## Maximum atomic spin moment, degree of spin polarisation near the Fermi level and density of states near the Fermi level of crystals that contain manganese

Each row of the table is one of 9 crystals that contain manganese, and the columns give the maximum atomic spin moment, degree of spin polarisation near the Fermi level and density of states near the Fermi level. All values come from calculations with r2SCAN, run in GPAW. The calculations use structures that had first been relaxed with PBE.

| crystal | structure | max. spin moment of an atom (μB) | degree of spin polarisation (%) | DOS within 0.2 eV of the Fermi level (states/eV per atom) |
|---|---|---|---|---|
| Mn3SnC | Pm-3m | 2.830 | 50.9 | 0.770 |
| MnTlNi2 | Heusler | 3.876 | 50.0 | 0.740 |
| MnCo2Pt | P4mm | 3.561 | 27.9 | 0.679 |
| Mn3GaN | Pm-3m | 2.883 | 37.0 | 0.632 |
| MnNi2Sn | Heusler | 3.805 | 24.6 | 0.530 |
| MnNi | CsCl type | 3.733 | 39.9 | 0.514 |
| MnZnAlCu | P4mm | 3.058 | 4.5 | 0.373 |
| MnAu2 | I4/mmm | 4.030 | 12.6 | 0.313 |
| MnCu2SnS4 | I-42m | 4.195 | 17.4 | 0.034 |

The degree of spin polarisation near the Fermi level ranges from 4.5 % for MnZnAlCu to 50.9 % for Mn3SnC. In most cases, a crystal whose density of states near the Fermi level is higher also has a degree of spin polarisation near the Fermi level that is higher, although there are exceptions. Compare MnCo2Pt with MnNi. Although MnCo2Pt has the higher density of states near the Fermi level (0.679 states/eV per atom, against 0.514 states/eV per atom for MnNi), its degree of spin polarisation near the Fermi level of 27.9 % is lower than the 39.9 % of MnNi. The same kind of exception appears for MnZnAlCu and MnCu2SnS4. Although MnZnAlCu has the higher density of states near the Fermi level, with 0.373 states/eV per atom against 0.034 states/eV per atom, the degree of spin polarisation near the Fermi level of MnZnAlCu is lower, at 4.5 % compared with 17.4 % for MnCu2SnS4.